## The shear modulus, heat capacity at 300 K, maximum zone-centre phonon frequency without LO shift and effective hole mass of crystals that contain aluminium

For a first look at crystals that contain aluminium, the table shows the shear modulus, heat capacity at 300 K, maximum zone-centre phonon frequency without LO shift and effective hole mass of 6 of them, as calculated with PBEsol in Quantum ESPRESSO 7.5.

| crystal | structure | shear modulus (GPa) | isobaric heat capacity at 300 K (J/(K·mol of atoms)) | max. phonon at Γ, no LO shift (cm⁻¹) | hole mass (mₑ) |
|---|---|---|---|---|---|
| AlCuTe2 | I-42d | 25.40 | 24 | 315.74 | 0.23 |
| ScAlN2 | P4/mmm | 178.08 | 19 | 630.26 | 0.27 |
| AlInP2 | P-4m2 | 38.11 | 22 | 415.09 | 0.24 |
| InAlN2 | R3m | 74.82 | 18 | 716.31 | 0.33 |
| Al2GaAs3 | I-4m2 | 40.67 | 23 | 383.76 | 0.18 |
| GaAl3As4 | P-4m2 | 40.39 | 22 | 385.33 | 0.19 |

Crystals with a higher maximum zone-centre phonon frequency without LO shift mostly have a lower heat capacity at 300 K. The maximum zone-centre phonon frequency without LO shift runs from 315.74 cm⁻¹ for AlCuTe2 up to 716.31 cm⁻¹ for InAlN2.